Substitution energy, distance to the site's neighbours, change in volume per atom and maximum atomic spin moment of iridium-doped crystals, calculated values

Calculations with HSE06 in the unnamed code supply the substitution energy, distance to the site's neighbours, change in volume per atom and maximum atomic spin moment of the 9 iridium-doped crystals shown below.

| crystal | crystal structure | defect | substitution energy (eV) | mean distance to neighbours (Å) | change in volume (%) | max. spin moment of an atom (μB) |
|---|---|---|---|---|---|---|
| SiO2 | P3_221 | Ir-doped, cell of 27 atoms | 10.15 | 1.8820 | 2.579 | 0.5 |
| TaAlCo2 | Heusler | Ir-doped, cell of 32 atoms | -1.20 | 2.6313 | 1.315 | 1.5 |
| Si3N4 | P6_3/m | Ir-doped, cell of 42 atoms | 7.66 | 1.9592 | 1.340 | 0.4 |
| LiLa2FeO6 | R-3 | Ir-doped, cell of 40 atoms | 1.55 | 1.9410 | 2.131 | 2.7 |
| Si2N2O | Cmc2_1 | Ir-doped, cell of 60 atoms | 8.37 | 1.9308 | 1.147 | 0.4 |
| TaNO | C2/m | Ir-doped, cell of 36 atoms | 8.01 | 1.9954 | -0.473 | 0.8 |
| AlFeCo2 | Heusler | Ir-doped, cell of 32 atoms | -1.24 | 2.5339 | 1.817 | 3.2 |
| SnS | Pnma | Ir-doped, cell of 32 atoms | 1.96 | 2.3836 | -0.962 | 0.5 |
| AlRu | CsCl type | Ir-doped, cell of 32 atoms | 1.81 | 2.5669 | 0.667 | 1.2 |

A mean maximum atomic spin moment of 0.4 μB is found for the 3 crystals that contain silicon, and one of 1.7 μB for all other crystals in the table. A tendency is apparent: the substitution energy is mostly lower in those crystals where the maximum atomic spin moment is larger. An exception is found in Ir-doped SiO2 and Ir-doped Si3N4. The maximum atomic spin moment of Ir-doped SiO2 is larger (0.5 μB against 0.4 μB), but its substitution energy, at 10.15 eV, is higher than that of Ir-doped Si3N4, at 7.66 eV. The energies given here are for neutral defects and assume exchange of atoms with the pure elements.